Here are 7 crystals of space group Pnma that contain ruthenium with their lattice parameter c and mean nearest-neighbour distance. The values were calculated with PET-OMat-S, using UPET 0.3.1. The mean atomic mass column did not need any calculation, since it comes straight from the chemical formula.

```
crystal  c (Å)  mean atomic mass (u)  mean nearest-neighbour distance (Å)
RuAs      6.45                 88.00                               2.4550
RuGe      6.51                 86.85                               2.5011
Ru2Si     7.51                 76.74                               2.4619
ZrRuP     7.36                 74.42                               2.5166
TiRuSi    7.27                 59.01                               2.4973
Al2Ru     8.02                 51.68                               2.5818
SrRuO3    5.63                 47.34                               2.1057
```

The lattice parameter c is largest for Al2Ru (8.02 Å) and smallest for SrRuO3 (5.63 Å). There is a tendency for a larger lattice parameter c to go with a larger mean nearest-neighbour distance. It is a tendency, not a strict rule. The tendency does not hold for Ru2Si and RuGe. Although Ru2Si has a larger lattice parameter c (7.51 Å against 6.51 Å), its mean nearest-neighbour distance (2.4619 Å) is smaller than that of RuGe (2.5011 Å).